Table of substitution energy and change in volume per atom for germanium-doped crystals

We list 8 germanium-doped crystals in the table below. Each row shows the substitution energy and change in volume per atom of one crystal. These values were computed with LDA in Quantum ESPRESSO 7.5.

```
crystal,crystal structure,defect,substitution energy (eV),change in volume (%)
GaIn5As3P3,P3m1,"Ge-doped, cell of 48 atoms",1.0,-0.5
GaIn5P6,Pm,"Ge-doped, cell of 24 atoms",1.0,-0.8
Al4Ga2As5P,P3m1,"Ge-doped, cell of 36 atoms",1.8,0.1
TaNbP2,Imm2,"Ge-doped, +0.5% biaxial strain in the (010) plane, cell of 36 atoms",1.8,0.5
Al2AsP,P-4m2,"Ge-doped, cell of 32 atoms",1.9,0.2
GaAlN2,P3m1,"Ge-doped, cell of 36 atoms",2.7,1.1
NbCrAlC,P6_3mc,"Ge-doped, cell of 32 atoms",3.1,3.9
Sc2AlInO6,R3,"Ge-doped, cell of 40 atoms",5.2,1.1
```

As a rule, a higher substitution energy goes with a larger change in volume per atom in this table. Compare Ge-doped Al2AsP with Ge-doped TaNbP2. The substitution energy is higher for Ge-doped Al2AsP (1.9 eV against 1.8 eV). The change in volume per atom is smaller for Ge-doped Al2AsP (0.2 % against 0.5 %). This runs against the tendency. Consider the 5 crystals that contain phosphorus. Their substitution energy has a mean of 1.5 eV. The other crystals have a mean substitution energy of 3.7 eV.

Every defect is neutral. The pure elements serve as the source and sink of the exchanged atoms.